Here are 11 crystals that contain cadmium with their minimum direct gaps. The values come from HSE06 calculations run in VASP. These runs start from structures that r2SCAN had already relaxed. The mean atomic mass is simply taken from each formula and isn't part of the calculated results.

```
crystal                minimum direct gap (eV)  mean atomic mass (u)
MgCdO2 (P4/mmm)                            3.6                  42.2
MgCdS2 (P4/mmm)                            2.5                  50.2
ZnCdSeS (Pmm2)                             2.0                  72.2
MgZnCd2O4 (Amm2)                           1.9                  47.3
Zn4CdO5 (I-4m2)                            1.9                  45.4
SrCdO2 (P4/mmm)                            1.8                  58.0
CdP2 (P2_1/c)                              1.2                  58.1
MgCdHgSe3 (P3m1)                           1.2                  95.7
CdO (R3m)                                  1.1                  64.2
Cd4TeSe3 (P3m1)                            1.0                 101.8
CdSiSbAs (I2_12_12_1)                      0.8                  84.3
```

On the whole, minimum direct gap goes down as mean atomic mass goes up: where the mean atomic mass is higher, the minimum direct gap tends to be smaller. This does not hold for ZnCdSeS and SrCdO2, though: the mean atomic mass of ZnCdSeS is higher (72.2 u compared with 58.0 u), yet its minimum direct gap is larger than that of SrCdO2 (2.0 eV compared with 1.8 eV). 4 of the crystals contain magnesium. Their minimum direct gap averages 2.3 eV, while the others come to 1.4 eV.